Crystals of space group P-6m2 that contain bismuth: elastic constant C11 and elastic constant C33

This entry collects 12 crystals of space group P-6m2 that contain bismuth. For each one, the elastic constant C11 and elastic constant C33 were calculated with SevenNet-l3i5, and the runs were done in SevenNet 0.13.0.

| crystal | C11 (GPa) | C33 (GPa) |
|---|---|---|
| Fe2BiP | 142 | 176 |
| YGaRu3Bi | 162 | 240 |
| Sc6BiSb | 99 | 108 |
| Na2LiBiO4 | 61 | 46 |
| Ti6BiSb | 128 | 167 |
| ZnAlCu12Bi2 | 97 | 155 |
| Sc2AlBiO6 | 169 | 194 |
| Hf6BiSb | 126 | 187 |
| Zr6BiSb | 131 | 161 |
| Ca3TiBi2C | 79 | 112 |
| Sc2AlBi3 | 56 | 59 |
| GaCu2Bi | 85 | 110 |

As a rough rule in this set, the higher the elastic constant C33, the higher the elastic constant C11, with some pairs breaking the pattern. Hf6BiSb runs against this trend. Its elastic constant C33 is higher than that of Zr6BiSb (187 GPa against 161 GPa), yet its elastic constant C11 is lower (126 GPa against 131 GPa). Along the series Ti6BiSb 128 GPa, Zr6BiSb 131 GPa, Hf6BiSb 126 GPa, only one element changes, moving down a group of the periodic table, but the elastic constant C11 neither rises nor falls all the way.